VASP 6.6.1 calculations with LAK provided the volume per atom, density and band gap of the 6 crystals that contain oxygen in the table.

```
crystal   structure  volume per atom (Å³)  density (g/cm³)  band gap (eV)
YSc2AlO6         R3                11.489              4.4           5.11
Zr3HfO8       I-42m                11.565              6.9           4.81
GeO2         P6_422                16.584              3.5           3.94
TiO2       P6_3/mmc                24.771              1.8           3.87
KLaNb2O6      I-42m                13.351              5.7           0.00
Y6Al2O        Fm-3m                25.130              4.4           0.00
```

The volume per atom is largest for Y6Al2O, at 25.130 Å³, and smallest for YSc2AlO6, at 11.489 Å³. In general, the volume per atom is smaller where the band gap is larger. TiO2 departs from this tendency: its band gap is larger than that of KLaNb2O6 (3.87 eV against 0.00 eV), yet its volume per atom is larger (24.771 Å³ against 13.351 Å³).